For 12 crystals that contain titanium, the volume per atom and density were calculated with SCAN+rVV10, using VASP, and are collected in the table that follows. It should be kept in mind that the mean atomic mass follows from the formula alone and is not a computed result.

```json
[
  {"crystal": "Ti2TaW5", "structure": "I4/mmm", "volume per atom (Å³)": 15.72, "density (g/cm³)": 15.79, "mean atomic mass (u)": 149},
  {"crystal": "TiSi2", "structure": "Fddd", "volume per atom (Å³)": 13.94, "density (g/cm³)": 4.13, "mean atomic mass (u)": 35},
  {"crystal": "TiN", "structure": "Pm-3m", "volume per atom (Å³)": 11.54, "density (g/cm³)": 4.45, "mean atomic mass (u)": 31},
  {"crystal": "TiCoSi", "structure": "P-62m", "volume per atom (Å³)": 12.56, "density (g/cm³)": 5.94, "mean atomic mass (u)": 45},
  {"crystal": "TiTaSi4", "structure": "F222", "volume per atom (Å³)": 14.08, "density (g/cm³)": 6.70, "mean atomic mass (u)": 57},
  {"crystal": "ZrTiSe3S3", "structure": "Pm", "volume per atom (Å³)": 21.20, "density (g/cm³)": 4.62, "mean atomic mass (u)": 59},
  {"crystal": "TiAl", "structure": "P4/mmm", "volume per atom (Å³)": 15.97, "density (g/cm³)": 3.89, "mean atomic mass (u)": 37},
  {"crystal": "TiSe2", "structure": "P4_2/mnm", "volume per atom (Å³)": 22.50, "density (g/cm³)": 5.06, "mean atomic mass (u)": 69},
  {"crystal": "TiO2", "structure": "I4_1/amd", "volume per atom (Å³)": 11.36, "density (g/cm³)": 3.89, "mean atomic mass (u)": 27},
  {"crystal": "TiTeS", "structure": "Cm", "volume per atom (Å³)": 24.06, "density (g/cm³)": 4.77, "mean atomic mass (u)": 69},
  {"crystal": "ZrTiO4", "structure": "Pmma", "volume per atom (Å³)": 12.80, "density (g/cm³)": 4.39, "mean atomic mass (u)": 34},
  {"crystal": "Ti2FeNiO6", "structure": "R3", "volume per atom (Å³)": 10.08, "density (g/cm³)": 5.04, "mean atomic mass (u)": 31}
]
```

A general tendency may be observed here: the higher the mean atomic mass, the larger, as a rule, the volume per atom. The tendency does not hold in every case. Compare Ti2TaW5 and ZrTiSe3S3: the former has the higher mean atomic mass (149 u against 59 u), but its volume per atom is smaller (15.72 Å³ against 21.20 Å³). Among these crystals, TiTeS has the largest volume per atom and Ti2FeNiO6 the smallest.